Calculations with LDA in Quantum ESPRESSO gave density, density of states near the Fermi level and mean nearest-neighbour distance for 11 crystals of space group P-3m1, as tabulated below. The mean atomic mass needs no calculation. It is fixed by the formula.

```
crystal   density (g/cm³)  mean atomic mass (u)  DOS within 0.2 eV of the Fermi level (states/eV per atom)  mean nearest-neighbour distance (Å)
Al3Cu2                4.9                  41.6                                                       0.24                                2.427
Al3Ni2                5.0                  39.7                                                       0.26                                2.397
In3Pd2                9.8                 111.5                                                       0.28                                2.708
Al2PN                 3.6                  24.7                                                       0.29                                2.185
ZrTi2N3               6.4                  38.2                                                       0.34                                2.130
Hf4Al2CN             10.6                  99.2                                                       0.35                                2.392
HfSnTe4               7.7                 134.6                                                       0.36                                2.882
Ti4Al2CN              4.4                  33.9                                                       0.44                                2.246
WMo2                 13.7                 125.2                                                       0.56                                2.700
AlGa2Co2              7.4                  56.9                                                       0.77                                2.375
Cu3Pt2               13.5                 116.2                                                       0.91                                2.432
```

Values of mean nearest-neighbour distance range from 2.130 Å for ZrTi2N3 to 2.882 Å for HfSnTe4. Mean nearest-neighbour distance and mean atomic mass tend to rise together: where mean nearest-neighbour distance is larger, mean atomic mass is usually higher. Al3Cu2 and Hf4Al2CN run against this tendency. Al3Cu2 has the larger mean nearest-neighbour distance, 2.427 Å against 2.392 Å, yet its mean atomic mass is lower: 41.6 u against 99.2 u. LDA usually gives volumes slightly smaller than measured, and so densities slightly too high.